This table collects the density and lattice parameter a of 6 crystals of space group P3m1 that contain antimony. The values come from RPBE calculations carried out in VASP. Unlike the other columns, the mean atomic mass requires no calculation, only the formula.

| crystal | mean atomic mass (u) | density (g/cm³) | a (Å) |
|---|---|---|---|
| Ag2AuSb | 133.62 | 10.485 | 3.1741 |
| AlBSbP | 47.63 | 3.915 | 3.8122 |
| GaBSbP | 58.32 | 4.815 | 3.8146 |
| MgSiSbN | 47.04 | 3.775 | 3.8241 |
| GaInSbP | 84.32 | 4.780 | 4.3236 |
| GaInSb2 | 107.02 | 5.159 | 4.5860 |

Knowing the density of a crystal in this table says little about its lattice parameter a. The lattice parameter a ranges from 3.1741 Å for Ag2AuSb to 4.5860 Å for GaInSb2.